# Mean nearest-neighbour distance, formation energy and effective hole mass of crystals of three elements

Below are mean nearest-neighbour distance, formation energy and effective hole mass of 7 crystals of three elements. None of the values is measured. They were computed in CP2K with revPBE+D3(BJ). Unlike the other columns, the mean atomic mass is taken from the formula.

| crystal | mean atomic mass (u) | mean nearest-neighbour distance (Å) | formation energy (eV/atom) | hole mass (mₑ) |
|---|---|---|---|---|
| Si2PbN4 (Cc) | 45.6 | 1.78 | −0.211 | 1.3 |
| Bi2Te2S (R3m) | 141.0 | 2.96 | −0.323 | 0.1 |
| TlAsI4 (Cmmm) | 131.2 | 2.95 | −0.596 | 0.3 |
| TlBiI4 (Cmmm) | 153.5 | 3.13 | −0.772 | 0.4 |
| LiGaSe2 (Ima2) | 58.7 | 2.38 | −0.854 | 0.5 |
| Mg5TeSe4 (I-4m2) | 56.5 | 2.59 | −1.070 | 0.7 |
| Mg3CdF8 (C2/m) | 28.1 | 2.04 | −3.063 | 3.9 |

The largest effective hole mass belongs to Mg3CdF8, at 3.9 mₑ. The smallest belongs to Bi2Te2S, at 0.1 mₑ. The mean atomic mass and the effective hole mass tend to move in opposite directions. Crystals with a higher mean atomic mass mostly have a smaller effective hole mass. The trend fails for TlBiI4 and Bi2Te2S. By mean atomic mass, TlBiI4 is ahead: 153.5 u against 141.0 u. By effective hole mass, the result is larger for TlBiI4: 0.4 mₑ against 0.1 mₑ.